This table covers 10 crystals that contain tungsten. For each crystal it gives formation energy, Debye temperature, minimum optical phonon frequency and mean nearest-neighbour distance. The values come from SevenNet-0 calculations run in SevenNet.

```
crystal          formation energy (eV/atom)  elastic Debye temperature (K)  min. optical phonon at Γ (cm⁻¹)  mean nearest-neighbour distance (Å)
Hf2VWC4 (C2/m)                        −0.63                         428.82                             65.6                               2.1863
WMo3C4 (Pmm2)                         −0.09                         556.68                             88.2                               2.1958
WN (WC type)                          −0.21                         379.51                            303.3                               2.2063
TiTa4WC6 (C2/m)                       −0.57                         423.05                             63.7                               2.2104
ZrHfW2C4 (C2/m)                       −0.51                         393.59                             54.5                               2.2199
Hf2TaWC4 (C2/m)                       −0.67                         415.83                             68.0                               2.2376
Hf2NbWC4 (C2/m)                       −0.64                         445.65                             72.6                               2.2396
NiPt2W (P4/mmm)                       −0.26                         284.83                             20.1                               2.7322
Ta2WMo (Immm)                         −0.17                         217.61                             73.4                               2.7746
TaW2Mo (F-43m)                        −0.23                         212.97                             80.2                               2.7799
```

The Debye temperature is highest for WMo3C4 (556.68 K) and lowest for TaW2Mo (212.97 K). The data show an inverse tendency. A higher Debye temperature generally comes with a smaller mean nearest-neighbour distance. Hf2NbWC4 and WN are an example of an exception. Although the Debye temperature of Hf2NbWC4 is higher, at 445.65 K against 379.51 K, its mean nearest-neighbour distance is larger, at 2.2396 Å against 2.2063 Å.